The table below lists the minimum direct gaps of 9 crystals that contain arsenic, calculated with r2SCAN in VASP. All structures had first been relaxed with a separate method, PBE. Mean atomic masses were taken from the formulas, not from the calculations.

```
crystal     structure  minimum direct gap (eV)  mean atomic mass (u)
Al4SbAs2P        Pmm2                     1.13                  51.3
SrMn2As2        P-3m1                     1.25                  69.5
RuOsAs4          P2/m                     0.99                  98.5
AlIn3As4        P-43m                     0.47                  83.9
Li2CeAs2        P-3m1                     0.78                  60.8
Ga4As3P          Pmm2                     0.92                  66.8
AlGa4As5          R3m                     0.82                  68.0
AlGa2As2N       I-4m2                     0.22                  55.0
Al3Ga3As5N       Pmm2                     0.92                  56.6
```

In this table, minimum direct gap and mean atomic mass show no clear relation.